### Table of calculated density and refractive index: crystals of space group P-6m2 that contain oxygen

We calculate the density and refractive index of 14 crystals of space group P-6m2 that contain oxygen with PBEsol, using VASP 6.6.1, and collect the values in the table below.

| crystal | density (g/cm³) | long-wavelength refractive index |
|---|---|---|
| KSrSiO3F | 2.91 | 1.6 |
| Sc2AlGaO6 | 4.40 | 2.1 |
| Y2AlGaO6 | 5.14 | 2.0 |
| ScAlBi2O6 | 7.12 | 2.4 |
| Al2CO | 3.24 | 2.3 |
| NaCdCO3F | 3.87 | 1.7 |
| NaSrCO3F | 2.94 | 1.5 |
| MgZnO2 | 4.51 | 2.0 |
| LaLuO3 | 6.12 | 1.9 |
| Al2CuAgO4 | 5.75 | 2.4 |
| BaSrO2 | 5.86 | 2.1 |
| LuGaIn2O6 | 7.39 | 2.2 |
| HfSiO4 | 3.26 | 1.5 |
| ZrSiO4 | 2.17 | 1.5 |

- Of all entries, LuGaIn2O6 reaches the highest density (7.39 g/cm³), while ZrSiO4 shows the lowest (2.17 g/cm³).
- Ranking the crystals by density and by refractive index gives broadly similar orders, with a higher density usually meaning a higher refractive index.
- LaLuO3 departs from this tendency: its density is higher than that of Al2CO (6.12 g/cm³ against 3.24 g/cm³), yet its refractive index is lower (1.9 against 2.3).
- For the 3 crystals that contain silicon, the mean density comes to 2.78 g/cm³. The remaining crystals average 5.12 g/cm³.
- The density hardly separates Al2CO (3.24 g/cm³) from HfSiO4 (3.26 g/cm³), while the refractive index does: 2.3 against 1.5.